**Calculated values of band gap and effective electron mass for crystals that contain tin**

I computed the band gap and effective electron mass of 15 crystals that contain tin at the PBE level with GPAW 26.7.0 with local orbitals, and the table below summarizes the values. Prior to these calculations, the crystal structures were relaxed with PBEsol. The column with the mean atomic mass is determined by the formula of each crystal rather than by the calculations. The band gaps reported here were calculated with PBE, which usually underestimates them compared with measurement.

```
crystal	structure	mean atomic mass (u)	band gap (eV)	electron mass (mₑ)
TiSnSe4O12	P-1	37.47	2.6	2.45
Ge3SnF8	C2	40.72	3.7	0.87
GeSnF4	C222_1	44.56	3.5	0.85
Si3SnO8	C2	27.58	3.6	0.83
GeSn3F8	C2	48.40	3.3	0.71
WSnO5	Pmn2_1	54.65	0.6	0.66
SiSn3C4	P-43m	54.03	1.7	0.56
Li4SnO4	P-1	23.39	2.7	0.52
SnSiO4	P2	35.13	2.4	0.51
HfSiGeSnO8	I-4m2	43.83	2.8	0.38
SiSnC2	P3m1	42.70	1.0	0.33
HfGe2SnO8	I-4	47.54	2.4	0.30
Si14GeSn	P-42m	36.53	0.4	0.27
LiInSn2O6	Pmm2	45.52	0.9	0.22
MgAg2SnS4	I-4	60.87	0.8	0.15
```

Crystals with a larger band gap tend to have a larger effective electron mass as well, although the trend is not without exceptions. This does not hold for HfGe2SnO8 and WSnO5. Although the band gap of HfGe2SnO8 is larger (2.4 eV compared with 0.6 eV), its effective electron mass of 0.30 mₑ is smaller than the 0.66 mₑ of WSnO5. The smallest effective electron mass in this set is that of MgAg2SnS4 (0.15 mₑ), and the largest is that of TiSnSe4O12 (2.45 mₑ).